## Crystals that contain iron and their net spin moments per atom

We calculated the net spin moments per atom of 15 crystals that contain iron with PBEsol in FLEUR. The results are collected in the table below. Before these calculations, the structures had been relaxed with PBE, which is a different method. Only the mean atomic mass does not come from the calculations. It is computed from the formula.

| crystal | structure | net moment per atom (μB) | mean atomic mass (u) |
|---|---|---|---|
| FeCuRe2 | Pmm2 | 0.35 | 123.0 |
| FePd2Pt3 | Pmmm | 0.66 | 142.3 |
| Mn6FeNi7 | P4/mmm | 2.14 | 56.9 |
| FeCoB2 | Pmn2_1 | 0.28 | 34.1 |
| MnFeNi3Pt3 | P4mm | 1.18 | 109.0 |
| FeCo2Ni2Ru | Pm | 1.12 | 65.4 |
| Fe5Co3Pt2 | P4/mmm | 2.03 | 84.6 |
| LiTl2FeF6 | P-3m1 | 0.50 | 58.6 |
| Fe3Mo | Fm-3m | 1.46 | 65.9 |
| MnFe2Ni9 | Cmmm | 1.22 | 57.9 |
| LiFe3Co3Si2Ge2 | R3m | 0.51 | 50.2 |
| Fe2Co21B6 | Fm-3m | 1.01 | 48.8 |
| MnFe4Co6Ni5 | Fmmm | 1.62 | 57.8 |
| K2LiFeH6 | P4/mmm | 0.24 | 14.7 |
| HfTaFe4 | P6_3mc | 0.92 | 97.1 |

There is no clear trend linking the net spin moment per atom to the mean atomic mass in this set of crystals. The net spin moment per atom is largest for Mn6FeNi7, at 2.14 μB, and smallest for K2LiFeH6, at 0.24 μB.